Point defects in crystals that contain tin: defect formation energy, outward shift of the neighbours and gap between filled and empty levels

Using PBE+D3(BJ) as implemented in VASP, we obtain the defect formation energy, outward shift of the neighbours and gap between filled and empty levels of 16 point defects in crystals that contain tin, shown in the table.

| crystal | crystal structure | defect | defect formation energy (eV) | mean outward shift of neighbours (Å) | gap between filled and empty levels (eV) |
|---|---|---|---|---|---|
| MgZn2Sn3O6 | Pm | Sn vacancy (site 3 of 3), cell of 23 atoms | 1.938 | 0.29 | 0.613 |
| MgSn3O4 | P2_1/m | Sn vacancy (site 3 of 3), cell of 31 atoms | 2.018 | 0.24 | 0.000 |
| GeSn3Se8 | P2/m | Se vacancy (site 2 of 4), cell of 23 atoms | 0.797 | 0.11 | 0.179 |
| HfSn3SeS7 | P3m1 | Se-on-S antisite (site 4 of 7), cell of 36 atoms | 0.281 | 0.04 | 0.628 |
| Zr2Hf2SnS10 | P-3m1 | Sn-on-Zr antisite, cell of 45 atoms | 3.998 | 0.02 | 0.332 |
| Sn2SeS3 | P3m1 | Se vacancy, cell of 23 atoms | 1.416 | 0.00 | 0.152 |
| PtSnSe2S2 | P2/m | S-on-Se antisite, cell of 24 atoms | -0.151 | -0.01 | 0.392 |
| Sn2Se3S | Pm | Sn-on-S antisite, cell of 24 atoms | 1.293 | -0.01 | 0.000 |
| SnBi2Sb2Te7 | P-3m1 | Sn-on-Bi antisite, cell of 36 atoms | 0.095 | -0.02 | 0.000 |
| SnC | P6_3mc | C vacancy (site 1 of 2), cell of 31 atoms | 1.871 | -0.07 | 0.000 |
| HfSnSe4 | P-3m1 | Sn vacancy, cell of 23 atoms | 2.869 | -0.08 | 0.259 |
| ZrSnS4 | P-3m1 | S-on-Sn antisite, cell of 24 atoms | 2.839 | -0.10 | 0.802 |
| HfSnS4 | P-3m1 | S-on-Sn antisite, cell of 24 atoms | 2.788 | -0.10 | 0.931 |
| GeSn2Se6 | C2/m | Ge-on-Sn antisite, cell of 27 atoms | 0.722 | -0.11 | 0.033 |
| ZnSnSe2 | R3m | Sn-on-Se antisite (next to 3 Sn), cell of 28 atoms | 1.364 | -0.12 | 0.000 |
| ZnSnTeSe | R3m | Zn vacancy, cell of 27 atoms | 0.724 | -0.54 | 0.000 |

The largest outward shift of the neighbours belongs to the Sn vacancy in MgZn2Sn3O6, with 0.29 Å. At the other end, the outward shift of the neighbours of the Zn vacancy in ZnSnTeSe is smallest, with -0.54 Å. Across the table, the outward shift of the neighbours does not follow the gap between filled and empty levels in any clear way.